The product of resistivity and mean free path, Debye temperature and maximum zone-centre phonon frequency without LO shift shown here for 10 crystals of space group P4/mmm come from PBEsol calculations run in VASP.

```
crystal  resistivity × mean free path (×10⁻¹⁶ Ω m²)  elastic Debye temperature (K)  max. phonon at Γ, no LO shift (cm⁻¹)
ZrSiC2                                        14.05                            739                                 657.8
AlRh2W                                        13.83                            476                                 346.1
ZrTaAl2                                       11.17                            371                                 312.5
NbMo3                                          7.50                            443                                 273.6
NiCu2Ag                                        8.96                            340                                 246.9
TaCo2Ru                                        6.53                            465                                 239.5
CuIr2W                                         5.92                            375                                 236.4
Nb2CuRu                                        9.90                            321                                 215.5
Y3Zn2Cu                                       14.15                            286                                 155.8
AuPdSn4                                       10.94                            118                                 155.3
```

There is a general tendency here: the Debye temperature is mostly higher where the maximum zone-centre phonon frequency without LO shift is higher. Not every pair fits. The maximum zone-centre phonon frequency without LO shift of ZrTaAl2 is higher than that of TaCo2Ru (312.5 cm⁻¹ against 239.5 cm⁻¹), and still the Debye temperature of ZrTaAl2 is lower (371 K against 465 K). At 657.8 cm⁻¹, the maximum zone-centre phonon frequency without LO shift of ZrSiC2 is the highest maximum zone-centre phonon frequency without LO shift here. The lowest maximum zone-centre phonon frequency without LO shift is that of AuPdSn4, at 155.3 cm⁻¹.